Crystals of space group P6/mmm and their volumes per atom

For 8 crystals of space group P6/mmm, the volumes per atom were calculated with PBE. The calculations were run in VASP, and the results are collected in the table below. Unlike the other columns, the mean atomic mass comes from the formula alone.

```
crystal   volume per atom (Å³)  mean atomic mass (u)
NaB4                      15.2                  13.2
MnSi4                     14.8                  33.5
MgZr2O2                   19.6                  47.8
Al4B2Te3                  39.0                  56.9
Al3Sb2P                   26.1                  59.2
Cs2RhC                    30.8                  95.2
GaW2                      16.4                 145.8
Pb4As                     47.0                 180.7
```

The volume per atom ranges from 14.8 Å³ for MnSi4 to 47.0 Å³ for Pb4As. In general, the volume per atom rises with the mean atomic mass, though not in every case. GaW2 and Al4B2Te3 run against this tendency. GaW2 has the higher mean atomic mass (145.8 u against 56.9 u), yet its volume per atom is smaller (16.4 Å³ against 39.0 Å³).